The following table gathers the density of states near the Fermi level, mean nearest-neighbour distance and work function of 12 films that contain nickel. All values come from calculations with PBE, carried out in GPAW.

| crystal | crystal structure | film | DOS within 0.2 eV of the Fermi level (states/eV per atom) | mean nearest-neighbour distance (Å) | work function (eV) |
|---|---|---|---|---|---|
| Nb3Ni2(110) | – | 12 Å, Ni at the surface | 1.27 | 2.56 | 4.14 |
| Ni3Sb2As4(111) | – | 10 Å, Sb at the surface | 0.64 | 2.54 | 4.44 |
| ZrNiGe2(100) | Pmn2_1 | 7.9 Å | 0.54 | 2.50 | 4.07 |
| Al2NiPt(100) | Pmn2_1 | 8.3 Å | 0.45 | 2.50 | 4.74 |
| NiCuRu2(101) | – | 8 Å, Cu at the surface | 1.31 | 2.48 | 4.98 |
| Fe2NiCu(110) | P4/mmm | 5.4 Å | 0.89 | 2.47 | 4.51 |
| MnNiGe(11-20) | P6_3/mmc | 6.1 Å | 0.84 | 2.47 | 4.67 |
| AlNi(001) | Pmmn | 20.4 Å | 0.58 | 2.46 | 3.85 |
| SrNi2Ge2(100) | I4/mmm | 4.2 Å | 0.60 | 2.46 | 3.64 |
| NiAs(10-10) | NiAs type | 12.6 Å | 0.63 | 2.41 | 4.86 |
| Fe2Ni(10-10) | P-3m1 | 10.5 Å | 1.07 | 2.40 | 4.22 |
| Ni2SiGe(010) | Pmn2_1 | 10.8 Å | 0.46 | 2.33 | 4.66 |

The density of states near the Fermi level ranges from 0.45 states/eV per atom for Al2NiPt(100) up to 1.31 states/eV per atom for NiCuRu2(101). Comparing the density of states near the Fermi level with the mean nearest-neighbour distance, we find no clear pattern connecting the two for these crystals.